### Computed maximum zone-centre phonon frequency without LO shift, band gap, Young's modulus and elastic constant C11 of selected crystals of space group R3m that contain antimony

This table lists the maximum zone-centre phonon frequency without LO shift, band gap, Young's modulus and elastic constant C11 of 13 crystals of space group R3m that contain antimony, calculated with PBE in the unnamed code.

| crystal | max. phonon at Γ, no LO shift (cm⁻¹) | band gap (eV) | Young's modulus (GPa) | C11 (GPa) |
|---|---|---|---|---|
| InBSb2 | 496 | 0.000 | 55.93 | 67 |
| Al4SbAsP2 | 435 | 0.411 | 98.54 | 126 |
| Al4In4Sb3AsP4 | 405 | 0.213 | 77.44 | 103 |
| Li4CuAgSb2 | 365 | 0.384 | 66.33 | 102 |
| Al2Ga2SbAs3 | 352 | 0.000 | 89.56 | 112 |
| Ga4SbAsP2 | 343 | 0.000 | 92.36 | 113 |
| Al2Ga2Sb3As | 341 | 0.000 | 71.02 | 90 |
| AlGaSbAs | 310 | 0.248 | 84.55 | 106 |
| AlGa2In2Sb5 | 301 | 0.000 | 58.62 | 75 |
| In4SbAsP2 | 297 | 0.000 | 61.94 | 84 |
| K4ZnSbAs | 295 | 0.766 | 16.31 | 25 |
| GaIn4Sb5 | 193 | 0.000 | 51.42 | 68 |
| Bi5Sb3 | 126 | 0.000 | 41.38 | 74 |

Across the table, the Young's modulus mostly rises with the elastic constant C11, though not in every case. One case that departs from this is Bi5Sb3, whose elastic constant C11 of 74 GPa exceeds the 67 GPa of InBSb2, while its Young's modulus of 41.38 GPa is lower than the 55.93 GPa of InBSb2.